**Bulk modulus and volume per atom for crystals that contain cadmium, as calculated**

Calculations with Stillinger-Weber in LAMMPS give the bulk modulus and volume per atom for the 14 crystals that contain cadmium in the table below.

| crystal | structure | bulk modulus (GPa) | volume per atom (Å³) |
|---|---|---|---|
| Zn3CdTeSe2S | Cmm2 | 73.20 | 24.655 |
| Cd4HgS5 | Imm2 | 62.47 | 24.894 |
| ZnCd6S7 | Cm | 62.41 | 24.057 |
| Zn2Cd2TeSe3 | R3m | 60.06 | 26.415 |
| ZnCd5Se4S2 | P3m1 | 58.23 | 25.830 |
| ZnCd3TeSe2S | Amm2 | 57.67 | 26.968 |
| Cd4TeSeS2 | I-4 | 54.04 | 27.646 |
| Cd6TeSe3S2 | P31m | 53.90 | 27.634 |
| Cd7HgSe8 | Cm | 53.29 | 27.738 |
| Cd4TeSe2S | P-42m | 52.21 | 28.429 |
| Cd6Te2SeS3 | P3m1 | 51.27 | 28.105 |
| Cd3TeSeS | Pmm2 | 51.06 | 28.629 |
| Cd8Te3Se4S | P3m1 | 49.11 | 29.537 |
| ZnCd2HgTe4 | Pm | 45.18 | 32.423 |

The volume per atom ranges from 24.057 Å³ for ZnCd6S7 up to 32.423 Å³ for ZnCd2HgTe4. If we compare two crystals, the one with the higher bulk modulus will in most cases have the smaller volume per atom. One exception: Zn3CdTeSe2S has a higher bulk modulus than ZnCd6S7 (73.20 GPa against 62.41 GPa), while its volume per atom is larger (24.655 Å³ against 24.057 Å³). Splitting the table in two, we find a mean volume per atom of 28.044 Å³ for the 10 crystals that contain tellurium and of 25.630 Å³ for the rest.

These calculations say nothing about whether each crystal can be made. Several are known only on paper.